Table of effective hole mass, effective electron mass, minimum direct gap and volume per atom for crystals that contain phosphorus

This table lists effective hole mass, effective electron mass, minimum direct gap and volume per atom for 13 crystals that contain phosphorus. All values were calculated with r2SCAN in the unnamed plane-wave code.

| crystal | structure | hole mass (mₑ) | electron mass (mₑ) | minimum direct gap (eV) | volume per atom (Å³) |
|---|---|---|---|---|---|
| Ga2In3As2P3 | Imm2 | 0.14 | 0.06 | 0.8 | 24.50 |
| Ga4SbAsP2 | Pm | 0.14 | 0.08 | 0.3 | 22.92 |
| Al3In5As4P4 | Cm | 0.20 | 0.10 | 1.1 | 24.89 |
| Al2In2BiP3 | Amm2 | 0.15 | 0.11 | 0.4 | 25.64 |
| Ga5AsP3N | Imm2 | 0.20 | 0.12 | 0.9 | 18.63 |
| Al4SbAsP2 | I-42m | 0.29 | 0.28 | 1.4 | 23.12 |
| Be3P2 | Ia-3 | 0.27 | 0.30 | 1.2 | 13.24 |
| MgGePN | P3m1 | 0.36 | 0.32 | 2.4 | 16.79 |
| Mg3P2 | Ia-3 | 0.52 | 0.33 | 2.0 | 21.65 |
| Al2GaP3 | P3m1 | 0.31 | 0.34 | 2.5 | 20.46 |
| B4PN3 | P-43m | 0.41 | 0.35 | 2.1 | 7.33 |
| Na3PSe2S2 | Fmm2 | 0.79 | 0.63 | 2.0 | 22.98 |
| PNO | I2_12_12_1 | 2.04 | 0.71 | 6.3 | 12.42 |

A larger effective electron mass tends to go with a larger effective hole mass. Al2In2BiP3 and Al3In5As4P4 are one exception to this. The effective electron mass of Al2In2BiP3 is larger (0.11 mₑ against 0.10 mₑ). Its effective hole mass is smaller (0.15 mₑ against 0.20 mₑ).